# Table of change in volume per atom and distance to the site's neighbours for point defects in crystals that contain magnesium

In the table, 19 point defects in crystals that contain magnesium are listed together with their change in volume per atom and distance to the site's neighbours, obtained from PBEsol calculations performed in VASP.

| crystal | crystal structure | defect | change in volume (%) | mean distance to neighbours (Å) |
|---|---|---|---|---|
| MgAl | P2/m | 16.7% Li | −3.24 | 3.0584 |
| MgAgSb | half-Heusler | Si-doped, cell of 24 atoms | −2.56 | 2.6382 |
| MgZn5Te6 | Cm | As-doped, cell of 24 atoms | −2.06 | 2.4712 |
| Mg2GeSnO6 | R3 | Si-doped, cell of 40 atoms | −1.18 | 1.8348 |
| Cs2Mg2I3Br3 | P-6m2 | Cu-doped, cell of 30 atoms | −1.05 | 2.7264 |
| Mg3Te2Se | I-4m2 | 6.67% Mn | −0.71 | 2.6089 |
| Mg7CdTe2S6 | P3m1 | 4.76% Au | −0.63 | 2.6397 |
| Mg5Zn2O7 | R-3m | 6.67% Li | −0.34 | 2.1614 |
| Mg2Cd2Te3Se | R3m | Bi-doped, cell of 32 atoms | 0.32 | 2.8303 |
| MgCuO2 | P2_1/m | 6.25% N | 0.65 | 2.1029 |
| MgZn3O4 | Pmc2_1 | 12.5% N | 0.67 | 1.9840 |
| Mg3CdF8 | C2/m | 12.5% O | 0.79 | 2.0791 |
| Mg2CdSnSe4 | P4/mmm | 12.5% Cl | 0.92 | 2.8608 |
| Mg3ZnTe2S2 | Cmm2 | Cl-doped, cell of 32 atoms | 1.70 | 2.8275 |
| MgCdSeS | P3m1 | Sb-doped, cell of 36 atoms | 1.93 | 2.7815 |
| MgCdS2 | P3m1 | Te-doped, cell of 36 atoms | 2.06 | 2.7315 |
| MgCr2O4 | I4_1/amd | Ag-doped, cell of 28 atoms | 2.20 | 2.1295 |
| Mg2ZnCdS4 | R-3m | 25% Cl | 14.77 | 3.0385 |
| Mg2ZnCdO4 | P3m1 | 25% Cl | 19.47 | 2.5759 |

The distances to the site's neighbours and changes in volume per atom in the table show no consistent connection.